For 6 crystals of three elements I calculated the mean nearest-neighbour distance, density of states near the Fermi level and elastic constant C13 with r2SCAN+rVV10, using VASP. The results are in the table below.

```
crystal	structure	mean nearest-neighbour distance (Å)	DOS within 0.2 eV of the Fermi level (states/eV per atom)	C13 (GPa)
BaPbBi2	P4/mmm	3.591	0.605	34
HgCdTe2	P4/mmm	3.027	0.445	36
MgSnSe2	P4/mmm	2.879	0.048	20
PtTeSe	P3m1	2.608	0.287	36
ReSeS	R3m	2.432	0.938	37
InAgO	P4/mmm	2.274	0.158	55
```

Elastic constant C13 ranges from 20 GPa for MgSnSe2 up to 55 GPa for InAgO. As a rule, the larger the mean nearest-neighbour distance, the lower the elastic constant C13, although the trend is not strict. BaPbBi2 does not fit the trend. Compared with MgSnSe2, its mean nearest-neighbour distance is larger (3.591 Å against 2.879 Å), while its elastic constant C13 is higher (34 GPa against 20 GPa).